Table of Poisson's ratio and minimum direct gap: crystals of space group I4_1/amd that contain oxygen

The table below lists the Poisson's ratio and minimum direct gap of 7 crystals of space group I4_1/amd that contain oxygen, as calculated with PBEsol in the unnamed plane-wave code.

```
crystal	Poisson's ratio	minimum direct gap (eV)
TaGaO4	0.35	3.74
ThGeO4	0.35	4.07
TaAlO4	0.33	3.95
ThSiO4	0.35	5.07
ZnCr2O4	0.35	1.23
MgCr2O4	0.35	1.38
TaBO4	0.26	3.63
```

There is no obvious connection here between Poisson's ratio and minimum direct gap. No crystal in the table exceeds ThSiO4 in minimum direct gap, which reaches 5.07 eV there, and none falls below ZnCr2O4, at 1.23 eV.